### Computed electron affinity, ionisation energy and minimum direct gap of films with (001) faces

For 14 films with (001) faces we compute the electron affinity, ionisation energy and minimum direct gap with r2SCAN in VASP 6.6.1. The table gives the values.

| crystal | crystal structure | film | electron affinity (eV) | ionisation energy (eV) | minimum direct gap (eV) |
|---|---|---|---|---|---|
| GeO2(001) | P4_12_12 | 5.4 Å | 5.65 | 8.4 | 2.727 |
| Al4GeO8(001) | C2/m | 22.8 Å | 4.05 | 6.9 | 2.824 |
| AgCl(001) | – | 8 Å, Ag at the surface | 4.04 | 5.5 | 3.095 |
| TaInO4(001) | P2/c | 10.3 Å | 3.74 | 7.0 | 3.272 |
| SiO2(001) | rutile | 12.1 Å | 3.63 | 6.9 | 3.321 |
| YNbO4(001) | P2/c | 10.5 Å | 3.55 | 7.5 | 4.037 |
| NbAlO4(001) | C2/m | 6.2 Å | 2.98 | 7.1 | 4.138 |
| NaSbO2(001) | C2/c | 10.9 Å | 2.90 | 4.9 | 2.078 |
| YN(001) | rock salt | 12.3 Å | 2.69 | 3.3 | 0.630 |
| Sc2AlN3(001) | I4/mmm | 13.1 Å | 2.60 | 3.1 | 0.523 |
| YbS(001) | rock salt | 17.0 Å | 2.51 | 5.1 | 2.569 |
| BaSe(001) | rock salt | 10.0 Å | 2.03 | 4.4 | 2.404 |
| MgHf2O5(001) | Cmcm | 10.4 Å | 1.47 | 5.6 | 4.378 |
| C(001) | Ia-3 | 8.9 Å, H-capped | 0.54 | 3.5 | 2.970 |

Crystals with a higher ionisation energy mostly have a larger minimum direct gap as well. A comparison of GeO2(001) and MgHf2O5(001) runs against this tendency. GeO2(001) has the higher ionisation energy of the two (8.4 eV against 5.6 eV), while its minimum direct gap (2.727 eV) is smaller than that of MgHf2O5(001) (4.378 eV). The ionisation energy is highest for GeO2(001), at 8.4 eV, and lowest for Sc2AlN3(001), at 3.1 eV.